Calculations with r2SCAN in the unnamed plane-wave code give the defect formation energy, outward shift of the neighbours, maximum shift of a host atom and density of states near the Fermi level of 9 point defects in crystals that contain tin, collected in the table.

<table>
<tr><th>crystal</th><th>crystal structure</th><th>defect</th><th>defect formation energy (eV)</th><th>mean outward shift of neighbours (Å)</th><th>max. shift of a host atom (Å)</th><th>DOS within 0.4 eV of the Fermi level (states/eV per atom)</th></tr>
<tr><td>Pd5GeSn</td><td>P4/mmm</td><td>Pd-on-Sn antisite, cell of 28 atoms</td><td>1.9</td><td>−0.014</td><td>0.026</td><td>0.4</td></tr>
<tr><td>Ag4SnBi</td><td>F-43m</td><td>Sn vacancy, cell of 23 atoms</td><td>0.2</td><td>−0.050</td><td>0.698</td><td>0.3</td></tr>
<tr><td>Li7Sn2</td><td>Cmmm</td><td>Li-on-Sn antisite (next to 13 Li and 1 Sn), cell of 36 atoms</td><td>2.1</td><td>0.080</td><td>0.164</td><td>0.2</td></tr>
<tr><td>Cu3AuSn4</td><td>P2/m</td><td>Sn-on-Cu antisite (site 1 of 3), cell of 32 atoms</td><td>1.1</td><td>0.178</td><td>0.228</td><td>0.3</td></tr>
<tr><td>InAg6Sn</td><td>P4/mmm</td><td>In vacancy, cell of 31 atoms</td><td>0.8</td><td>−0.043</td><td>0.133</td><td>0.3</td></tr>
<tr><td>GeSn</td><td>Pmma</td><td>Sn-on-Ge antisite, cell of 32 atoms</td><td>−0.2</td><td>0.137</td><td>0.138</td><td>0.1</td></tr>
<tr><td>Si2GeSnC2</td><td>I-4m2</td><td>Ge-on-Si antisite, cell of 30 atoms</td><td>0.5</td><td>0.093</td><td>0.094</td><td>0.1</td></tr>
<tr><td>Ti3Sn</td><td>Cu3Au type</td><td>Ti-on-Sn antisite, cell of 32 atoms</td><td>1.6</td><td>−0.077</td><td>0.077</td><td>1.3</td></tr>
<tr><td>Si3GeSn2C4</td><td>R3m</td><td>Ge-on-C antisite (site 3 of 4), cell of 30 atoms</td><td>0.1</td><td>0.267</td><td>0.294</td><td>0.1</td></tr>
</table>

In most cases, the density of states near the Fermi level is lower where the outward shift of the neighbours is larger. The Pd-on-Sn antisite in Pd5GeSn departs from this trend: its outward shift of the neighbours of −0.014 Å exceeds the −0.050 Å of the Sn vacancy in Ag4SnBi, yet its density of states near the Fermi level of 0.4 states/eV per atom is higher than the 0.3 states/eV per atom of the Sn vacancy in Ag4SnBi. The comparison of the Sn-on-Cu antisite in Cu3AuSn4 with the Li-on-Sn antisite in Li7Sn2 shows the same kind of deviation, as the Sn-on-Cu antisite in Cu3AuSn4 has a larger outward shift of the neighbours, 0.178 Å compared with 0.080 Å, and nevertheless a higher density of states near the Fermi level, 0.3 states/eV per atom compared with 0.2 states/eV per atom. Among these crystals, the outward shift of the neighbours of the Ge-on-C antisite in Si3GeSn2C4 is largest, at 0.267 Å. That of the Ti-on-Sn antisite in Ti3Sn is smallest, at −0.077 Å.

All defects are neutral, and their energies refer to atoms exchanged with the pure elements.